## Point defects in crystals that contain tungsten: change in volume per atom and distance to the site's neighbours

For 10 point defects in crystals that contain tungsten, the change in volume per atom and distance to the site's neighbours were calculated with LDA using SIESTA. The results are given below.

<table>
<tr><th>crystal</th><th>crystal structure</th><th>defect</th><th>change in volume (%)</th><th>mean distance to neighbours (Å)</th></tr>
<tr><td>MgWO4</td><td>P2/c</td><td>Se-doped, cell of 24 atoms</td><td>9.4</td><td>2.2971</td></tr>
<tr><td>VW2MoS8</td><td>Pmm2</td><td>Sb-doped, cell of 24 atoms</td><td>4.0</td><td>2.5516</td></tr>
<tr><td>NbW3SeS7</td><td>P3m1</td><td>4.76% Sb</td><td>1.2</td><td>2.7903</td></tr>
<tr><td>WTeSe</td><td>P-6m2</td><td>25% Ta</td><td>1.1</td><td>2.7664</td></tr>
<tr><td>WN</td><td>WC type</td><td>5.56% O, +0.8% biaxial strain in the (0001) plane</td><td>1.0</td><td>2.2971</td></tr>
<tr><td>W4Te5S3</td><td>Pm</td><td>12.5% Ta</td><td>0.5</td><td>2.7167</td></tr>
<tr><td>WSeO</td><td>P-6m2</td><td>12.5% Nb</td><td>-0.2</td><td>2.1435</td></tr>
<tr><td>W2Te3Se</td><td>P3m1</td><td>I-doped, cell of 24 atoms</td><td>-0.2</td><td>2.7681</td></tr>
<tr><td>W2Te2SeS</td><td>P3m1</td><td>12.5% Sb</td><td>-0.6</td><td>2.7663</td></tr>
<tr><td>W3MoTe4Se4</td><td>Pmm2</td><td>As-doped, cell of 24 atoms</td><td>-2.2</td><td>2.5223</td></tr>
</table>

The change in volume per atom and the distance to the site's neighbours show no clear relation in this table. The change in volume per atom ranges from -2.2 % for As-doped W3MoTe4Se4 to 9.4 % for Se-doped MgWO4. The 6 crystals that contain selenium have a mean change in volume per atom of -0.2 %, the others one of 3.7 %.